# Band gap and surface energy for a set of films that contain silver

Listed: band gap and surface energy of 9 films that contain silver, computed with LDA in CP2K.

| crystal | crystal structure | film | band gap (eV) | surface energy (J/m²) |
|---|---|---|---|---|
| AgBr(11-20) | wurtzite | 4.4 Å | 2.03 | 0.217 |
| GaAgSe2(110) | I-42d | 8.4 Å | 1.37 | 0.440 |
| YAgSe2(11-20) | P3m1 | 4.1 Å | 1.63 | 0.570 |
| Ag2O(111) | Pn-3m | 8.1 Å | 0.54 | 0.727 |
| Ag3Sn(100) | Pmmn | 7.2 Å | 0.00 | 0.912 |
| CuAg2Sn(100) | Pmn2_1 | 4.6 Å | 0.00 | 0.956 |
| Al2CuAg(110) | P4mm | 6.0 Å | 0.00 | 1.278 |
| ZnAg3(010) | C2/m | 7.1 Å | 0.00 | 1.365 |
| TiAg(110) | P4/nmm | 4.1 Å | 0.00 | 1.885 |

Where the band gap is larger, the surface energy is usually lower. Against this trend, the surface energy of YAgSe2(11-20) (0.570 J/m²) is higher than that of GaAgSe2(110) (0.440 J/m²), even though the band gap of YAgSe2(11-20) (1.63 eV) is larger than that of GaAgSe2(110) (1.37 eV). TiAg(110) has the highest surface energy in the table, at 1.885 J/m². AgBr(11-20) has the lowest, at 0.217 J/m².